# Computed formation energy, volume per atom and density in crystals that contain silicon

This table gives calculated values of the formation energy, volume per atom and density for 11 crystals that contain silicon. The calculations used PBE as implemented in GPAW 26.7.0.

```
crystal      structure  formation energy (eV/atom)  volume per atom (Å³)  density (g/cm³)
Si5Sn2C             Pm                       0.328                 20.72              3.9
Si3C                R3                       0.227                 14.95              2.7
MgSiN2             R3m                      -0.771                 11.12              3.0
Si3GeC2             C2                       0.237                 13.72              3.7
ZrSi              Pnma                      -0.953                 17.72              5.6
Ti4Ni3PtSi4      P-43m                      -0.790                 15.16              6.2
Pd2SiGe         Pmc2_1                      -0.477                 15.83              8.2
CaZrSi2Ge2        Imm2                      -0.276                 20.40              4.5
ZrTi2MoSi4          Pm                      -0.645                 15.42              5.3
Pd4Si3Ge2         Amm2                      -0.207                 16.02              7.5
NaSi              C2/c                      -0.019                 24.25              1.7
```

Of the crystals in the table, NaSi has the largest volume per atom at 24.25 Å³, and MgSiN2 has the smallest, at 11.12 Å³. No consistent pattern links the formation energy to the volume per atom in these data.

Measured volumes are usually slightly smaller than those from PBE, and measured densities correspondingly slightly higher.